This table holds calculated values of mean nearest-neighbour distance and minimum optical phonon frequency for 17 crystals of three elements. The calculations used rVV10 and were run in the unnamed plane-wave code.

| crystal | structure | mean nearest-neighbour distance (Å) | min. optical phonon at Γ (cm⁻¹) |
|---|---|---|---|
| In4BiSb3 | I4mm | 3.08 | 28.48 |
| BiSeBr | Pnma | 2.91 | 22.05 |
| HgGe2Br6 | P-3m1 | 2.87 | 16.64 |
| ZnPb2Br6 | I4/mmm | 2.84 | −51.46 |
| Sc2Ge2Se5 | P-3m1 | 2.76 | −29.00 |
| GeBiTe3 | P-31m | 2.73 | 18.24 |
| Sc2GeSe4 | R3m | 2.66 | 29.58 |
| GeSnS2 | P4mm | 2.65 | −89.17 |
| W3Te5S | Cm | 2.62 | 27.37 |
| GeSnS2 | Pmn2_1 | 2.58 | 40.28 |
| NbWS4 | P-6m2 | 2.47 | 23.36 |
| ZrCu2Cl6 | R-3 | 2.29 | 50.92 |
| Sc2Ge2O5 | P-3m1 | 2.22 | −149.93 |
| HfTiO6 | Pm | 1.81 | 131.27 |
| FeBN2 | P-6m2 | 1.63 | −428.93 |
| Te2H16C11 | P-1 | 1.21 | 21.62 |
| H10C15O2 | P-1 | 1.16 | 36.11 |

In4BiSb3 reaches the largest mean nearest-neighbour distance in the table (3.08 Å), while H10C15O2 has the smallest (1.16 Å). We find no clear link between the mean nearest-neighbour distance and the minimum optical phonon frequency for this set of crystals.

Imaginary phonon frequencies appear in the table with a minus sign. A structure that has one is not stable in the form computed here.